# The ionisation energy and minimum direct gap of films that contain oxygen

Using LAK in VASP 6.6.1, I worked out the ionisation energy and minimum direct gap for 10 films that contain oxygen, and these calculated values make up the table below. All structures had first been relaxed with PBEsol, and these relaxed structures were then used for the calculations.

| crystal | crystal structure | film | ionisation energy (eV) | minimum direct gap (eV) |
|---|---|---|---|---|
| Si4AsN3O2(110) | – | 9 Å, As at the surface | 5.69 | 1.78 |
| CsSbO2(001) | C2/c | 4.7 Å | 4.56 | 2.91 |
| MgZnGe3O8(100) | – | 10 Å, Zn at the surface | 7.13 | 3.89 |
| TiO2(101) | – | 10 Å, O at the surface | 7.15 | 2.63 |
| SiGeO4(001) | P2_1/c | 9.4 Å | 7.61 | 3.47 |
| LaCuSeO(100) | P4/nmm | 6.0 Å | 3.31 | 1.16 |
| Al2O3(0001) | R-3c | 6.5 Å | 7.58 | 5.99 |
| Ta2O5(010) | Cmmm | 6.5 Å | 5.90 | 3.53 |
| LiAlO2(001) | P4_12_12 | 7.8 Å | 6.67 | 4.34 |
| MgWO4(001) | P2/c | 4.9 Å | 8.20 | 5.01 |

Crystals whose minimum direct gap is larger mostly turn out to have a higher ionisation energy as well. Ta2O5(010) goes against this. Its minimum direct gap is larger than that of TiO2(101) (3.53 eV against 2.63 eV), yet its ionisation energy is lower (5.90 eV against 7.15 eV). The minimum direct gap ranges from 1.16 eV for LaCuSeO(100) up to 5.99 eV for Al2O3(0001).